**Table of volume per atom and density for crystals that contain phosphorus**

This entry covers 13 crystals that contain phosphorus. Their volume per atom and density come from HSE06 calculations run in VASP. The mean atomic mass in the table is not a calculated result. It follows directly from the formula.

\begin{tabular}{lrrrr}
\hline
crystal & structure & volume per atom (Å³) & mean atomic mass (u) & density (g/cm³) \\
\hline
Zn2Si2As3P & C2 & 20.91 & 55.33 & 4.39 \\
Al2In3P5 & I-4m2 & 23.43 & 55.33 & 3.92 \\
PNO & Cc & 12.77 & 20.33 & 2.64 \\
Cd2SiGeP4 & I-4 & 21.82 & 56.18 & 4.28 \\
In6SbAsP4 & C222 & 27.50 & 84.12 & 5.08 \\
Na3P & ReO3 type & 41.11 & 24.99 & 1.01 \\
Mg3PN & Pm-3m & 14.24 & 23.58 & 2.75 \\
Mg3BeGe4P8 & C2 & 20.82 & 38.76 & 3.09 \\
Al3Ga3Sb2As3P & Cm & 24.30 & 65.78 & 4.49 \\
CaMgPb2P4 & I-4 & 28.43 & 75.33 & 4.40 \\
Ga3CuP2Te2 & P-4m2 & 23.70 & 73.73 & 5.17 \\
Al2PN & Cm & 14.62 & 24.74 & 2.81 \\
CdSiAsP & Cc & 22.54 & 61.60 & 4.54 \\
\hline
\end{tabular}

As a rule, the mean atomic mass and the density go up together here, though not in every case. Na3P does not fit this tendency. Its mean atomic mass is higher than that of Mg3PN (24.99 u against 23.58 u), yet its density is lower (1.01 g/cm³ against 2.75 g/cm³).

The atoms in Na3P are spread over more space than those in Mg3PN, with 41.11 Å³ per atom against 14.24 Å³. That is why Na3P ends up less dense despite its heavier atoms, since density is mean atomic mass over volume per atom. Likewise, CaMgPb2P4 does not follow the pattern relative to CdSiAsP. Its mean atomic mass is higher (75.33 u, compared with 61.60 u for CdSiAsP), and yet its density of 4.40 g/cm³ is lower than the value of 4.54 g/cm³ for CdSiAsP. Compared with CdSiAsP, CaMgPb2P4 has heavier atoms, yet it is less dense. That is because each of its atoms has more space, 28.43 Å³ against 22.54 Å³. Density is mean atomic mass over volume per atom, and here the volume term wins. Na3P and Al2PN have nearly the same mean atomic mass (24.99 u and 24.74 u) but clearly different densities (1.01 g/cm³ and 2.81 g/cm³). For the 3 crystals that contain nitrogen, the mean density is 2.73 g/cm³, while the other crystals average 4.04 g/cm³.